# The band gap and density of crystals of space group R-3

This table gives the band gap and density of 12 crystals of space group R-3. The figures were calculated, using PBEsol within GPAW 26.7.0. The mean atomic mass in the table is not a calculated result. It follows directly from the chemical formula.

| crystal | mean atomic mass (u) | band gap (eV) | density (g/cm³) |
|---|---|---|---|
| Sn | 118.71 | 0.0 | 6.6 |
| Cu3BiS3 | 70.83 | 0.6 | 6.5 |
| Cu2IrReN6 | 58.96 | 0.0 | 9.7 |
| CaLu2CrO6 | 53.80 | 0.0 | 7.2 |
| SrSnO3 | 50.87 | 2.8 | 5.8 |
| InAgGe2O6 | 46.39 | 1.0 | 5.6 |
| TiTaAl10 | 41.55 | 0.0 | 4.3 |
| Na2MoSnO6 | 35.66 | 2.3 | 5.1 |
| TiZnO3 | 32.25 | 3.1 | 5.2 |
| ZnCrF6 | 28.92 | 0.0 | 4.0 |
| Si | 28.09 | 0.0 | 2.6 |
| MgGeH6 | 12.87 | 0.3 | 2.5 |

Of the crystals listed, Cu2IrReN6 has the highest density (9.7 g/cm³) and MgGeH6 the lowest (2.5 g/cm³). There is a tendency, rather than a strict rule, for a higher mean atomic mass to accompany a higher density. The trend does not hold for Sn and Cu2IrReN6. Although the mean atomic mass of Sn is higher (118.71 u against 58.96 u), its density of 6.6 g/cm³ is lower than the 9.7 g/cm³ of Cu2IrReN6. Although the atoms of Sn are heavier, it is less dense than Cu2IrReN6. The reason is that they take up more room: the volume per atom is 29.99 Å³ for Sn against 10.10 Å³ for Cu2IrReN6, and density is mean atomic mass divided by volume per atom.